The shear modulus, formation energy and mean nearest-neighbour distance of crystals that contain gallium

Below are 9 crystals that contain gallium with their shear modulus, formation energy and mean nearest-neighbour distance. Every value comes from a PBE calculation in Quantum ESPRESSO.

```
crystal,structure,shear modulus (GPa),formation energy (eV/atom),mean nearest-neighbour distance (Å)
GaInP2,P3m1,37.80,-0.290,2.44
TiGa3N4,Pm-3m,104.46,-0.297,2.15
YGa2N3,P-3m1,71.56,-0.460,2.23
AlGa2AsP2,P3m1,46.35,-0.460,2.40
GaAlN2,P4/mmm,172.29,-0.555,2.09
Ga2Pt,antifluorite,21.64,-0.568,2.60
Sc2GaInN4,Cmmm,117.06,-0.811,2.21
Sc2GaN3,P-3m1,104.10,-1.256,2.21
Sc3GaN4,Pm-3m,140.13,-1.388,2.24
```

GaAlN2 has the highest shear modulus in the table, 172.29 GPa, and Ga2Pt has the lowest, at 21.64 GPa. Crystals with a higher shear modulus mostly have a smaller mean nearest-neighbour distance.

The tendency does not hold for Sc3GaN4 and Sc2GaN3. The shear modulus of Sc3GaN4 is higher (140.13 GPa against 104.10 GPa), but its mean nearest-neighbour distance is larger (2.24 Å against 2.21 Å). Averaged over the 6 crystals that contain nitrogen, the shear modulus is 118.27 GPa. For the remaining crystals it is 35.26 GPa.